### Table of change in volume per atom, substitution energy and maximum gap near the Fermi level for point defects in crystals that contain hafnium

For each of 12 point defects in crystals that contain hafnium, the table records the change in volume per atom, substitution energy and maximum gap near the Fermi level as calculated with r2SCAN in VASP.

| crystal | crystal structure | defect | change in volume (%) | substitution energy (eV) | max. gap near the Fermi level (eV) |
|---|---|---|---|---|---|
| Ba2ZrHfO6 | P4/mmm | Na-doped, cell of 30 atoms | -0.63 | 5.2 | 3.992 |
| HfO2 | P4_2/nmc | Nb-doped, cell of 24 atoms | -0.37 | 3.6 | 3.303 |
| Zr3HfO8 | Amm2 | Nb-doped, cell of 24 atoms | -0.76 | 3.3 | 3.316 |
| Sr2HfSnO6 | I4/m | Pb-doped, cell of 40 atoms | 1.27 | 3.2 | 3.470 |
| ZrHfO4 | Pc | Y-doped, cell of 24 atoms | 2.33 | 2.7 | 4.498 |
| Hf3Si3N8 | C2 | Ge-doped, cell of 28 atoms | 1.27 | 1.8 | 2.240 |
| HfTiO4 | Pmma | Nb-doped, cell of 24 atoms | 1.83 | 1.5 | 2.454 |
| HfSn3S8 | R-3m | Bi-doped, cell of 24 atoms | 2.17 | 1.2 | 0.520 |
| HfNiSn | half-Heusler | In-doped, cell of 24 atoms | 0.33 | 1.1 | 0.454 |
| Hf2Si3C5 | R3m | V-doped, cell of 30 atoms | -2.45 | 0.6 | 0.397 |
| Hf2Sn2TeS7 | Cm | Sc-doped, cell of 24 atoms | -0.23 | 0.3 | 0.219 |
| HfSnO4 | P-4m2 | Ta-doped, cell of 24 atoms | -0.13 | -3.5 | 1.888 |

In this table the highest substitution energy belongs to Na-doped Ba2ZrHfO6 (5.2 eV) and the lowest to Ta-doped HfSnO4 (-3.5 eV). As a rule, though not without exceptions, the crystals whose substitution energy is higher also have the larger maximum gap near the Fermi level.

The tendency does not hold for Nb-doped HfO2 and Y-doped ZrHfO4. With a substitution energy of 3.6 eV, Nb-doped HfO2 exceeds Y-doped ZrHfO4 (2.7 eV), while its maximum gap near the Fermi level of 3.303 eV is smaller than the 4.498 eV of Y-doped ZrHfO4. A mean substitution energy of 3.7 eV is found for the 3 crystals that contain zirconium, and one of 1.1 eV for the remainder.

Defect energies are given for neutral defects, with atoms exchanged with the pure elements.